## Calculated elastic constant C13 and elastic constant C33 for crystals that contain selenium

I calculated the elastic constant C13 and elastic constant C33 for 10 crystals that contain selenium with PBE, using the unnamed code, and put the results in the table below.

<table>
<tr><th>crystal</th><th>structure</th><th>C13 (GPa)</th><th>C33 (GPa)</th></tr>
<tr><td>AlGaIn2Se6</td><td>R3</td><td>36</td><td>97.8</td></tr>
<tr><td>ZnSnSeS</td><td>P3m1</td><td>4</td><td>10.5</td></tr>
<tr><td>InCuSe2</td><td>I-42d</td><td>45</td><td>71.3</td></tr>
<tr><td>ZnAlInSe4</td><td>I-4</td><td>23</td><td>51.2</td></tr>
<tr><td>Sn2SeS</td><td>R-3m</td><td>38</td><td>75.9</td></tr>
<tr><td>SnSe2</td><td>I-42d</td><td>11</td><td>21.2</td></tr>
<tr><td>ZnCd3Se3S</td><td>R3m</td><td>32</td><td>83.0</td></tr>
<tr><td>ZnCdSe2</td><td>R3m</td><td>32</td><td>91.0</td></tr>
<tr><td>Cd6TeSe5</td><td>P3m1</td><td>29</td><td>70.2</td></tr>
<tr><td>GeSnTeSe</td><td>R3m</td><td>20</td><td>34.5</td></tr>
</table>

The highest elastic constant C13 here belongs to InCuSe2, at 45 GPa. The lowest elastic constant C13 belongs to ZnSnSeS, at 4 GPa. There is a general tendency for the elastic constant C13 to be higher where the elastic constant C33 is higher, with some exceptions. ZnCdSe2 and InCuSe2 go against it. The elastic constant C33 of ZnCdSe2 is higher than that of InCuSe2 (91.0 GPa and 71.3 GPa), but the elastic constant C13 of ZnCdSe2 is lower: 32 GPa compared with 45 GPa.